Listed below are 17 crystals of two elements with their band gap and volume per atom, as obtained from rVV10 calculations in the unnamed code. The mean atomic mass listed in the table follows from the formula of each crystal rather than from the computed results.

```
crystal,band gap (eV),volume per atom (Å³),mean atomic mass (u)
Si2Te (Cmcm),0.0,26.4,61.26
TiSe2 (R-3m),0.0,23.2,68.60
Te5Se (C2),0.2,34.0,119.50
Te2Se (C2),0.3,32.2,111.39
PbSe (I4/mmm),0.4,30.4,143.09
SnS (Cmcm),0.5,25.4,75.38
BP (P-6m2),0.7,16.6,20.89
BN (rock salt),1.0,5.5,12.41
SnS2 (CdI2 type),1.0,23.6,60.94
PbS (Cmcm),1.0,27.0,119.63
HgO (P3_221),1.1,17.1,108.29
MgO (P4/mmm),1.6,15.9,20.15
MgSe (rock salt),1.7,21.2,51.64
Se2C (Pbcn),1.7,28.6,56.65
GeO (Cmc2_1),1.8,15.6,44.31
CS2 (Pbcn),2.5,25.3,25.38
SeO2 (P2_12_12_1),3.1,14.9,36.99
```

At the upper end of the range of volume per atom lies Te5Se with 34.0 Å³. At the lower end lies BN with 5.5 Å³. The volume per atom and the mean atomic mass largely increase together: the higher the mean atomic mass, the larger the volume per atom in most cases. An exception to this tendency is HgO: its mean atomic mass is higher than that of Se2C (108.29 u against 56.65 u), yet its volume per atom is smaller (17.1 Å³ against 28.6 Å³). Likewise, a higher mean atomic mass is obtained for MgSe than for CS2 (51.64 u against 25.38 u), while the volume per atom of MgSe, at 21.2 Å³, is smaller than the 25.3 Å³ computed for CS2. A mean volume per atom of 30.9 Å³ is obtained for the 3 crystals that contain tellurium, compared with 20.7 Å³ for the others.